**Crystals with the Heusler structure: calculated Fermi velocity and volume per atom**

Calculations with the unnamed plane-wave code at the r2SCAN+rVV10 level supply the Fermi velocity and volume per atom of the 6 crystals with the Heusler structure assembled in the table.

| crystal | mean Fermi velocity (×10⁵ m/s) | volume per atom (Å³) |
|---|---|---|
| Al2RhIr | 4.67 | 13.23 |
| LiPd2Sn | 9.31 | 15.38 |
| Al2PtIr | 5.34 | 13.86 |
| Al2CuIr | 8.51 | 13.22 |
| Al2NiRu | 4.50 | 12.41 |
| AuPd2Sn | 10.20 | 16.59 |

At one end of the range of Fermi velocities stands AuPd2Sn with 10.20 ×10⁵ m/s, at the other Al2NiRu with 4.50 ×10⁵ m/s. Taken together, the entries show the Fermi velocity growing with the volume per atom in most cases, so that a larger volume per atom mostly goes with a higher Fermi velocity. One pair that goes against it is Al2RhIr and Al2CuIr. Although Al2RhIr has the larger volume per atom, 13.23 Å³ compared with 13.22 Å³, its Fermi velocity of 4.67 ×10⁵ m/s is lower than the 8.51 ×10⁵ m/s of Al2CuIr.